Band gap, effective hole mass and effective electron mass of crystals of space group Fm-3m

Calculations with PBE in VASP 6.6.1 gave band gap, effective hole mass and effective electron mass for 16 crystals of space group Fm-3m. The results are listed below. The mean atomic mass is not a calculated result. It follows from the formula.

```json
[
  {"crystal": "K2TeBr6", "band gap (eV)": 2.0, "mean atomic mass (u)": 76.1, "hole mass (mₑ)": 1.7, "electron mass (mₑ)": 0.42},
  {"crystal": "Sr2ZrHfO6", "band gap (eV)": 3.5, "mean atomic mass (u)": 54.1, "hole mass (mₑ)": 1.3, "electron mass (mₑ)": 0.50},
  {"crystal": "Sr2ZrSnO6", "band gap (eV)": 3.9, "mean atomic mass (u)": 48.1, "hole mass (mₑ)": 1.2, "electron mass (mₑ)": 0.37},
  {"crystal": "BaSrHf2O6", "band gap (eV)": 3.6, "mean atomic mass (u)": 67.8, "hole mass (mₑ)": 1.2, "electron mass (mₑ)": 0.48},
  {"crystal": "Rb3PBr6", "band gap (eV)": 2.5, "mean atomic mass (u)": 76.7, "hole mass (mₑ)": 1.1, "electron mass (mₑ)": 0.51},
  {"crystal": "Rb3Sb", "band gap (eV)": 0.4, "mean atomic mass (u)": 94.5, "hole mass (mₑ)": 0.9, "electron mass (mₑ)": 0.09},
  {"crystal": "Y2ScAlO6", "band gap (eV)": 2.6, "mean atomic mass (u)": 34.6, "hole mass (mₑ)": 0.8, "electron mass (mₑ)": 0.50},
  {"crystal": "Cs3PBr6", "band gap (eV)": 2.6, "mean atomic mass (u)": 90.9, "hole mass (mₑ)": 0.8, "electron mass (mₑ)": 0.55},
  {"crystal": "Cs3As", "band gap (eV)": 0.5, "mean atomic mass (u)": 118.4, "hole mass (mₑ)": 0.8, "electron mass (mₑ)": 0.15},
  {"crystal": "Cs3Sb", "band gap (eV)": 0.6, "mean atomic mass (u)": 130.1, "hole mass (mₑ)": 0.8, "electron mass (mₑ)": 0.15},
  {"crystal": "CsInCl3", "band gap (eV)": 1.6, "mean atomic mass (u)": 70.8, "hole mass (mₑ)": 0.7, "electron mass (mₑ)": 0.35},
  {"crystal": "Cs2InTlCl6", "band gap (eV)": 2.5, "mean atomic mass (u)": 79.8, "hole mass (mₑ)": 0.7, "electron mass (mₑ)": 0.40},
  {"crystal": "Ba2TaBiO6", "band gap (eV)": 2.7, "mean atomic mass (u)": 76.1, "hole mass (mₑ)": 0.4, "electron mass (mₑ)": 0.68},
  {"crystal": "TaPb2AsO6", "band gap (eV)": 0.9, "mean atomic mass (u)": 76.6, "hole mass (mₑ)": 0.3, "electron mass (mₑ)": 0.31},
  {"crystal": "Sr6BiPN2", "band gap (eV)": 0.4, "mean atomic mass (u)": 79.4, "hole mass (mₑ)": 0.2, "electron mass (mₑ)": 0.26},
  {"crystal": "Na3Sb", "band gap (eV)": 0.4, "mean atomic mass (u)": 47.7, "hole mass (mₑ)": 0.1, "electron mass (mₑ)": 0.04}
]
```

Ba2TaBiO6 has the largest effective electron mass in the table, 0.68 mₑ. The smallest effective electron mass belongs to Na3Sb, with 0.04 mₑ. A larger band gap mostly goes with a larger effective electron mass. Compare Sr2ZrSnO6 and Rb3PBr6. For Sr2ZrSnO6, the band gap is 3.9 eV, for Rb3PBr6 it is 2.5 eV. So the band gap of Sr2ZrSnO6 is larger. But the effective electron mass of Sr2ZrSnO6, 0.37 mₑ, is smaller than that of Rb3PBr6, 0.51 mₑ. A further exception follows. BaSrHf2O6 has a larger band gap than Cs3PBr6 (3.6 eV against 2.6 eV). Its effective electron mass is smaller (0.48 mₑ against 0.55 mₑ). For the 3 crystals that contain antimony, the effective electron mass averages 0.09 mₑ. For the remaining crystals it averages 0.42 mₑ.